Crystals that contain boron: elastic constant C13, shear modulus and maximum zone-centre phonon frequency without LO shift

Here are 9 crystals that contain boron, each with its elastic constant C13, shear modulus and maximum zone-centre phonon frequency without LO shift as calculated by PBEsol. The calculations were run in VASP.

<table>
<tr><th>crystal</th><th>structure</th><th>C13 (GPa)</th><th>shear modulus (GPa)</th><th>max. phonon at Γ, no LO shift (cm⁻¹)</th></tr>
<tr><td>CuBTe2</td><td>I-42d</td><td>60.1</td><td>45</td><td>532.4</td></tr>
<tr><td>Ga2BAsP2</td><td>I-4m2</td><td>65.3</td><td>61</td><td>634.5</td></tr>
<tr><td>AlB2AsP2</td><td>I-4m2</td><td>74.4</td><td>88</td><td>693.2</td></tr>
<tr><td>AlGaBP3</td><td>P3m1</td><td>51.9</td><td>60</td><td>704.5</td></tr>
<tr><td>GaB2SbP2</td><td>P3m1</td><td>44.3</td><td>79</td><td>720.4</td></tr>
<tr><td>InB3P4</td><td>P-4m2</td><td>78.4</td><td>82</td><td>728.3</td></tr>
<tr><td>MoB2</td><td>P6_3/mmc</td><td>96.4</td><td>226</td><td>770.3</td></tr>
<tr><td>ReB2</td><td>P6_3/mmc</td><td>138.2</td><td>286</td><td>799.9</td></tr>
<tr><td>TaB2</td><td>P6_3/mmc</td><td>148.3</td><td>243</td><td>897.1</td></tr>
</table>

As a rule of thumb, the shear modulus follows the maximum zone-centre phonon frequency without LO shift here. A crystal whose maximum zone-centre phonon frequency without LO shift is higher mostly has a shear modulus that is higher. Compare GaB2SbP2 and AlB2AsP2: the maximum zone-centre phonon frequency without LO shift is higher for GaB2SbP2 (720.4 cm⁻¹, against 693.2 cm⁻¹), while the shear modulus is lower (79 GPa, against 88 GPa).